This table gives 15 crystals of space group C2/m that contain oxygen with their net spin moment per atom and band gap, calculated in the unnamed plane-wave code with HSE06. Geometries come from an earlier relaxation with PBE. The mean atomic mass column comes from the formula, not from the calculations.

| crystal | mean atomic mass (u) | net moment per atom (μB) | band gap (eV) |
|---|---|---|---|
| NaFeO2 | 28 | 0.0 | 2.910 |
| CoNiPd2O4 | 49 | 0.2 | 0.000 |
| Mn2P2O7 | 26 | 0.9 | 4.408 |
| MgNiPd2O4 | 45 | 0.1 | 0.000 |
| MnNiPd2O4 | 49 | 0.6 | 0.000 |
| FeNiPd2O4 | 49 | 0.3 | 0.000 |
| CuCrO2 | 37 | 0.0 | 3.186 |
| V2Mn2O7 | 29 | 0.9 | 1.382 |
| NaMnO2 | 27 | 1.0 | 3.543 |
| CrAgO2 | 48 | 0.0 | 2.861 |
| Cr2AuRuO4 | 58 | 1.1 | 0.000 |
| Nb2VWO8 | 46 | 0.3 | 0.000 |
| LiCrO2 | 23 | 0.0 | 4.733 |
| KCrO2 | 31 | 0.0 | 4.653 |
| Nb2WMoO8 | 49 | 0.1 | 0.000 |

For NaFeO2 and CrAgO2, band gap nearly matches (2.910 eV vs 2.861 eV), but mean atomic mass does not (28 u vs 48 u). Mean atomic mass tends to be lower where band gap is larger. One exception: the band gap of CuCrO2 is larger than that of V2Mn2O7, 3.186 eV against 1.382 eV, yet its mean atomic mass, 37 u, is higher than 29 u. For the 4 crystals that contain palladium, mean band gap is 0.000 eV. For all others it is 2.516 eV.

Some of these crystals exist only on paper, and calculations of this kind do not show which ones can be made.